### Calculated change in volume per atom and distance to the site's neighbours for point defects in crystals that contain tellurium

I calculated the change in volume per atom and distance to the site's neighbours of 12 point defects in crystals that contain tellurium with PET-OMAD-S in UPET, and the results are in the table below.

| crystal | crystal structure | defect | change in volume (%) | mean distance to neighbours (Å) |
|---|---|---|---|---|
| Cd4Te2SeS | Pmm2 | 25% Ag | -3.5 | 2.6512 |
| HgZnTe2 | P6_3mc | 6.25% P | -2.5 | 2.3819 |
| CdTe | wurtzite | 25% Al | -2.0 | 2.7215 |
| Ag2Te | P2_1/c | P-doped, cell of 24 atoms | -2.0 | 2.6574 |
| PdTe2 | Pa-3 | Cl-doped, cell of 24 atoms | -1.0 | 2.8510 |
| SnPbTeSe | R3m | Bi-doped, cell of 28 atoms | -0.1 | 3.1254 |
| HgTe | P3_121 | Bi-doped, cell of 24 atoms | -0.1 | 2.9145 |
| CdCu2GeTe4 | I-42m | 5% Bi | 0.3 | 2.6876 |
| ZnTe | P6_422 | 16.7% Bi | 0.9 | 2.7501 |
| TlAgTe | Pnma | I-doped, cell of 24 atoms | 1.0 | 3.0840 |
| HgCdTe2 | P-4m2 | 25% In | 1.5 | 2.8536 |
| ZnCdHg2Te4 | I-4 | Bi-doped, cell of 32 atoms | 2.1 | 3.0191 |

Bi-doped ZnCdHg2Te4 has the largest change in volume per atom in the table, 2.1 %, and Cd4Te2SeS with 25% Ag the smallest, -3.5 %. As a rule, a larger change in volume per atom goes with a larger distance to the site's neighbours in this table, with some exceptions.

HgCdTe2 with 25% In and Bi-doped SnPbTeSe go against this. The change in volume per atom of HgCdTe2 with 25% In is larger (1.5 % against -0.1 %), but its distance to the site's neighbours is smaller than that of Bi-doped SnPbTeSe (2.8536 Å against 3.1254 Å). The same happens with CdCu2GeTe4 with 5% Bi and Cl-doped PdTe2. Although CdCu2GeTe4 with 5% Bi has a larger change in volume per atom than Cl-doped PdTe2 (0.3 % versus -1.0 %), it has a distance to the site's neighbours of 2.6876 Å, which is smaller than the 2.8510 Å found for Cl-doped PdTe2.